### Maximum atomic spin moment and density of states near the Fermi level of crystals of four elements

Below are the maximum atomic spin moment and density of states near the Fermi level for 10 crystals of four elements, calculated with PBEsol as implemented in GPAW 26.7.0. Before these calculations, all structures had been relaxed with PBE.

| crystal | structure | max. spin moment of an atom (μB) | DOS within 0.2 eV of the Fermi level (states/eV per atom) |
|---|---|---|---|
| FeNi4Pd2Pt | P4mm | 2.970 | 1.2 |
| Sr2HfRuO6 | I4/m | 1.384 | 0.3 |
| Ti2Co5NiW2 | P4/mmm | 1.326 | 1.0 |
| KNaCo4Se4 | C2/m | 0.919 | 0.8 |
| Ti2Mo2CN3 | P3m1 | 0.295 | 0.6 |
| Sr2ZrRuO6 | P4/mmm | 1.356 | 0.3 |
| Mn2Al2GaPb | P4mm | 2.113 | 0.4 |
| Li2CoNiO4 | P-3m1 | 0.786 | 0.5 |
| TaFeNiPt | P4mm | 2.845 | 1.0 |
| ScFe2RuO6 | R3 | 3.568 | 0.4 |

ScFe2RuO6 has the largest maximum atomic spin moment in the table at 3.568 μB, while Ti2Mo2CN3 has the smallest at 0.295 μB. Sorting by density of states near the Fermi level tells little about the maximum atomic spin moment here, as the two do not appear to be related. For the 3 crystals that contain iron, the mean maximum atomic spin moment is 3.128 μB. The rest of the table averages 1.168 μB.